Crystals of three elements: calculated minimum direct gaps

The minimum direct gaps of 10 crystals of three elements were calculated with r2SCAN, using GPAW, and are collected in the table. Geometries were taken from a prior relaxation with PBE+D3(BJ). The column for mean atomic mass is derived from the formula and does not depend on the calculations.

| crystal | structure | minimum direct gap (eV) | mean atomic mass (u) |
|---|---|---|---|
| Bi2Te2Se | R-3m | 0.2 | 150 |
| VSbBr8 | P2 | 0.3 | 81 |
| YGaSe3 | P3m1 | 0.7 | 79 |
| WSeS | P3m1 | 0.8 | 98 |
| GaInSe2 | P-6m2 | 0.9 | 86 |
| Ti2CO2 | I-4m2 | 1.2 | 28 |
| ZrSeS | P3m1 | 1.5 | 67 |
| TaBiCl8 | P2 | 2.6 | 67 |
| NaGaBr4 | Cmcm | 4.0 | 69 |
| NaBBr4 | Cmcm | 4.8 | 59 |

Across the table, mean atomic mass and minimum direct gap tend to run in opposite directions: crystals with a higher mean atomic mass mostly have a smaller minimum direct gap. NaGaBr4 and Ti2CO2 depart from this tendency. NaGaBr4 has the higher mean atomic mass (69 u against 28 u), yet its minimum direct gap (4.0 eV) is larger than that of Ti2CO2 (1.2 eV).

NaBBr4 has the largest minimum direct gap in the table (4.8 eV), and Bi2Te2Se the smallest minimum direct gap (0.2 eV). Averaged over the 3 crystals that contain bromine, the minimum direct gap is 3.0 eV. For the remaining crystals, the mean is 1.1 eV.